### Crystals of space group R-3m that contain iodine: mean nearest-neighbour distance, density and band gap

Listed here are 7 crystals of space group R-3m that contain iodine with their mean nearest-neighbour distance, density and band gap, calculated at the LDA level using VASP. Measured band gaps are usually larger than those calculated with LDA.

```
crystal  mean nearest-neighbour distance (Å)  density (g/cm³)  band gap (eV)
Cu2ICl                                  2.60            6.601          0.000
Ag2ICl                                  2.78            7.001          0.260
Au2ICl                                  2.79           10.457          0.000
Na2ICl                                  2.88            3.397          2.955
Sn2AsI                                  2.97            6.317          0.000
Rb2ICl                                  3.31            3.617          3.628
Cs2ICl                                  3.48            3.989          3.842
```

The series Cu2ICl 0.000 eV, Ag2ICl 0.260 eV, Au2ICl 0.000 eV differs in one element only, taken from successive rows of one group. The band gap rises at some steps and falls at others. As a tendency, the mean nearest-neighbour distance and the band gap rise together: the crystals whose mean nearest-neighbour distance is larger are mostly those whose band gap is larger. The tendency does not hold for Sn2AsI and Ag2ICl. The mean nearest-neighbour distance is 2.97 Å for Sn2AsI and 2.78 Å for Ag2ICl, so it is larger for Sn2AsI, whereas the band gap of Sn2AsI (0.000 eV) is smaller than that of Ag2ICl (0.260 eV).